**Computed values of change in volume per atom and maximum gap near the Fermi level: point defects in crystals that contain sulfur**

Listed below are 15 point defects in crystals that contain sulfur with their change in volume per atom and maximum gap near the Fermi level, as obtained from PBE calculations in VASP.

```
crystal     crystal structure                      defect  change in volume (%)  max. gap near the Fermi level (eV)
In2S3                    R-3c  Pb-doped, cell of 30 atoms                  1.88                                0.22
Cd6Te2SeS3               P31m  Br-doped, cell of 36 atoms                  2.67                                0.30
CdPb3S4                  Pmmm                    8.33% Sb                  0.17                                0.32
Cd4HgS5                   R3m  Cl-doped, cell of 30 atoms                  2.65                                0.33
GeSnTeS                   R3m   P-doped, cell of 28 atoms                 -2.66                                0.35
Cd5Se4S                   R3m                    6.67% Al                 -0.35                                0.37
CdS                 NiAs type  Cl-doped, cell of 36 atoms                  1.14                                0.48
LiNbS2               P6_3/mmc                    6.25% Br                  1.30                                0.52
MgZnSeS                  P3m1                    8.33% Fe                 -0.09                                0.52
ZnCd2SeS2                Imm2                      10% In                  1.35                                0.73
Zn3CdSe2S2               P3m1   N-doped, cell of 32 atoms                 -3.20                                0.88
ZnS                    P6_3mc                       25% P                  0.00                                1.06
CdZnS2                  P-4m2                    12.5% In                  1.41                                1.20
Mg3Se2S                  P3m1  Sb-doped, cell of 24 atoms                  3.73                                1.36
La2PbS4                 I-42d  Al-doped, cell of 28 atoms                  5.03                                1.62
```

Sorting the entries by change in volume per atom does not bring the maximum gap near the Fermi level into any clear order. The largest maximum gap near the Fermi level in the table belongs to Al-doped La2PbS4 (1.62 eV), the smallest maximum gap near the Fermi level to Pb-doped In2S3 (0.22 eV).